The values in the table were not taken from experiment but calculated with TPSS in VASP 6.6.1: they gave the band gap and mean nearest-neighbour distance of 15 crystals that contain oxygen. The mean atomic mass needed no calculation of the kind described above, since it followed from the formula alone.

| crystal | structure | band gap (eV) | mean nearest-neighbour distance (Å) | mean atomic mass (u) |
|---|---|---|---|---|
| Si3GeO8 | Cmmm | 3.78 | 1.788 | 24 |
| NbSi2BiO8 | I-4m2 | 0.98 | 1.745 | 41 |
| TiO2 | P4_2/mnm | 1.88 | 1.963 | 27 |
| ZrTiSn2O6 | Fm-3m | 1.77 | 2.150 | 47 |
| ZrHfTaNbO8 | Cmm2 | 0.00 | 2.046 | 56 |
| Sr2PdO3 | Immm | 0.35 | 2.183 | 55 |
| AgAu3O2 | R-3m | 0.84 | 2.092 | 122 |
| K2ZrWO6 | P4/mmm | 0.00 | 2.146 | 45 |
| GeO2 | rutile | 1.27 | 1.908 | 35 |
| MnO | wurtzite | 0.00 | 2.065 | 35 |
| CaZrO3 | cubic perovskite | 3.44 | 2.235 | 36 |
| WO3 | ReO3 type | 0.51 | 1.915 | 58 |
| Cu2O3 | Pn-3m | 0.00 | 2.024 | 35 |
| TaSi2BiO8 | I-4m2 | 1.71 | 1.743 | 48 |
| ZrTiPb2O6 | Fm-3m | 2.42 | 2.161 | 65 |

Averaged over the 3 crystals that contain silicon, the band gap was 2.16 eV. The remaining crystals averaged 1.04 eV. Sorting the crystals by mean atomic mass left their band gap values in no recognisable order.